### Crystals that contain nitrogen and their density of states near the Fermi level, density and mean nearest-neighbour distance

The density of states near the Fermi level, density and mean nearest-neighbour distance of 9 crystals that contain nitrogen were computed with PBEsol in Quantum ESPRESSO. The table collects the results. The column for mean atomic mass is derived from the formula alone.

| crystal | structure | DOS within 0.2 eV of the Fermi level (states/eV per atom) | mean atomic mass (u) | density (g/cm³) | mean nearest-neighbour distance (Å) |
|---|---|---|---|---|---|
| ZrHfMoN3 | I4mm | 0.4 | 68 | 10.18 | 2.17 |
| TiMo2CN2 | P-3m1 | 0.5 | 47 | 7.95 | 2.12 |
| HfNb2CN2 | Imm2 | 0.3 | 67 | 10.13 | 2.20 |
| TiNb2CN2 | P-3m1 | 0.4 | 46 | 7.36 | 2.15 |
| InB4N5 | R3m | 0.2 | 23 | 5.05 | 1.64 |
| Hf2TiC2N | P-3m1 | 0.2 | 74 | 10.90 | 2.23 |
| Hf4TiN5 | I4/mmm | 0.3 | 83 | 12.52 | 2.19 |
| Hf2MoN3 | P-3m1 | 0.4 | 82 | 12.61 | 2.20 |
| GaNi3N | Pm-3m | 0.4 | 52 | 8.31 | 2.02 |

Where the mean nearest-neighbour distance is larger, the density is usually higher too. TiNb2CN2 and GaNi3N go against this tendency. The mean nearest-neighbour distance of TiNb2CN2 is larger (2.15 Å against 2.02 Å), yet its density is lower (7.36 g/cm³ against 8.31 g/cm³).